**Work function and density of states near the Fermi level of films that contain titanium, calculated values**

Below are 10 films that contain titanium with their work function and density of states near the Fermi level. The values were calculated with vdW-DF-cx, using VASP. The crystal structures had been relaxed with PBEsol before these calculations.

| crystal | crystal structure | film | work function (eV) | DOS within 0.2 eV of the Fermi level (states/eV per atom) |
|---|---|---|---|---|
| Ti2Si3Ge(100) | C2 | 6.3 Å | 4.346 | 0.656 |
| TiTaSi2(11-20) | – | 7 Å, Si at the surface | 4.652 | 0.770 |
| TiNi2Si3(001) | – | 8 Å, Ti at the surface | 4.420 | 0.698 |
| TiTaSiGe(11-20) | – | 7 Å, Ge at the surface | 4.670 | 0.799 |
| TiTaSiC(11-20) | – | 7 Å, C at the surface | 4.815 | 0.622 |
| TiGe2(001) | Fddd | 10.9 Å | 4.170 | 0.723 |
| TiSi2(001) | Fddd | 12.7 Å | 3.788 | 0.566 |
| TiTaAlSi(11-20) | – | 7 Å, Al at the surface | 3.794 | 0.917 |
| TiMoSi2(100) | P2_1/m | 9.7 Å | 4.080 | 0.701 |
| TiRh(11-20) | R-3m | 5.9 Å | 4.015 | 1.028 |

TiRh(11-20) has the highest density of states near the Fermi level in the table (1.028 states/eV per atom). The lowest density of states near the Fermi level belongs to TiSi2(001) (0.566 states/eV per atom). Sorting by work function does not sort the density of states near the Fermi level in any recognizable way.